### Crystals that contain selenium: bulk modulus and minimum direct gap

Below are bulk modulus and minimum direct gap of 7 crystals that contain selenium, calculated with r2SCAN+rVV10 using the unnamed code.

```json
[
  {"crystal": "WMoSe4", "structure": "P-6m2", "bulk modulus (GPa)": 50.6, "minimum direct gap (eV)": 1.4},
  {"crystal": "In4TeSe2S", "structure": "P3m1", "bulk modulus (GPa)": 27.3, "minimum direct gap (eV)": 0.7},
  {"crystal": "GaIn3Se3S", "structure": "Pm", "bulk modulus (GPa)": 29.2, "minimum direct gap (eV)": 0.9},
  {"crystal": "WMoSe2S2", "structure": "P3m1", "bulk modulus (GPa)": 54.8, "minimum direct gap (eV)": 1.1},
  {"crystal": "Ga3InTeSe3", "structure": "P3m1", "bulk modulus (GPa)": 29.2, "minimum direct gap (eV)": 0.8},
  {"crystal": "Ga2TeSe", "structure": "P6_3mc", "bulk modulus (GPa)": 28.8, "minimum direct gap (eV)": 0.9},
  {"crystal": "WTeSe", "structure": "P6_3mc", "bulk modulus (GPa)": 46.8, "minimum direct gap (eV)": 1.4}
]
```

For the 3 entries that contain tungsten, the mean minimum direct gap comes to 1.3 eV, while the rest come to 0.8 eV. Crystals with a higher bulk modulus mostly have a larger minimum direct gap as well. WMoSe2S2 and WTeSe go against this: WMoSe2S2 has the higher bulk modulus of the two (54.8 GPa against 46.8 GPa), yet its minimum direct gap is smaller, 1.1 eV against 1.4 eV.